This table gives the mean nearest-neighbour distance, density and minimum direct gap of 10 crystals that contain oxygen. Every value was computed with PBEsol using Quantum ESPRESSO.

| crystal | structure | mean nearest-neighbour distance (Å) | density (g/cm³) | minimum direct gap (eV) |
|---|---|---|---|---|
| BeO | wurtzite | 1.6453 | 3.018 | 7.523 |
| AlPO4 | C222_1 | 1.5709 | 2.256 | 5.536 |
| Rb2MoO4 | C2/m | 2.0711 | 3.954 | 4.559 |
| Mg2ZnO3 | P-3m1 | 2.1063 | 4.736 | 3.172 |
| Sr2MgWO6 | Fm-3m | 2.0977 | 6.505 | 3.003 |
| RbLaAu4O8 | I-4 | 2.0947 | 9.405 | 1.653 |
| ZrHfSi2O8 | Immm | 1.8502 | 6.147 | 1.607 |
| RbTlO2 | R-3m | 2.4537 | 8.051 | 1.075 |
| AgAu3O2 | R-3m | 2.0724 | 11.715 | 1.065 |
| LiTa2CuO6 | R32 | 1.9682 | 8.167 | 0.956 |

Across the table, minimum direct gap mostly falls as density increases, so a higher density tends to mean a smaller minimum direct gap. Consider RbLaAu4O8 and RbTlO2. Although the density of RbLaAu4O8 is higher (9.405 g/cm³ against 8.051 g/cm³), its minimum direct gap is larger: 1.653 eV against 1.075 eV. At 7.523 eV, the minimum direct gap of BeO is the largest listed. LiTa2CuO6 sits at the other end with 0.956 eV.